Crystals that contain tellurium compared by mean nearest-neighbour distance and density

Values: mean nearest-neighbour distance and density of 7 crystals that contain tellurium, obtained from PBEsol+D3 calculations run in GPAW. Unlike the other columns, the mean atomic mass is fixed by the formula.

```json
[
  {"crystal": "HgTe (zinc blende)", "mean nearest-neighbour distance (Å)": 2.7886, "density (g/cm³)": 8.2, "mean atomic mass (u)": 164.1},
  {"crystal": "Bi2Te3 (R-3m)", "mean nearest-neighbour distance (Å)": 3.0815, "density (g/cm³)": 8.2, "mean atomic mass (u)": 160.2},
  {"crystal": "Hg2TeS (P-4m2)", "mean nearest-neighbour distance (Å)": 2.6099, "density (g/cm³)": 8.1, "mean atomic mass (u)": 140.2},
  {"crystal": "BiSbTe2Se (R3m)", "mean nearest-neighbour distance (Å)": 2.9730, "density (g/cm³)": 7.5, "mean atomic mass (u)": 133.0},
  {"crystal": "GaTe (P6_3/mmc)", "mean nearest-neighbour distance (Å)": 2.5363, "density (g/cm³)": 5.7, "mean atomic mass (u)": 98.7},
  {"crystal": "BeTe (zinc blende)", "mean nearest-neighbour distance (Å)": 2.4158, "density (g/cm³)": 5.2, "mean atomic mass (u)": 68.3},
  {"crystal": "TeO3 (R-3c)", "mean nearest-neighbour distance (Å)": 1.9202, "density (g/cm³)": 6.4, "mean atomic mass (u)": 43.9}
]
```

Crystals with a higher mean atomic mass mostly have a larger mean nearest-neighbour distance as well. Compare HgTe and Bi2Te3: the mean atomic mass is 164.1 u against 160.2 u, so higher for HgTe, but the mean nearest-neighbour distance of HgTe, 2.7886 Å, is smaller than the 3.0815 Å of Bi2Te3. Bi2Te3 has the largest mean nearest-neighbour distance in the table, 3.0815 Å, and TeO3 the smallest, 1.9202 Å.